**Table of net spin moments per atom for crystals that contain phosphorus**

The table holds calculated net spin moments per atom. It covers 8 crystals that contain phosphorus. The calculations used HSEsol in VASP 6.6.1. A relaxation with rev-vdW-DF2 preceded these calculations. The mass column needs no calculation. The formula fixes it.

```
crystal	net moment per atom (μB)	mean atomic mass (u)
MnFeP2S6 (C2)	0.9	36.5
VAgP2Se6 (C2)	0.2	69.5
MnPTe3 (C2/m)	0.9	93.7
NiPS3 (C2/m)	0.0	37.2
NiPO3 (C2/m)	0.4	27.5
LiVP2Se6 (C2)	0.2	59.4
MnPS3 (C2/m)	1.0	36.4
MnPSe3 (R-3)	1.0	64.6
```

Sorting by net spin moment per atom gives no clear order in the mean atomic mass. Of the crystals listed, 4 contain manganese. Mean net spin moment per atom: 0.9 μB. Mean for the remainder: 0.2 μB.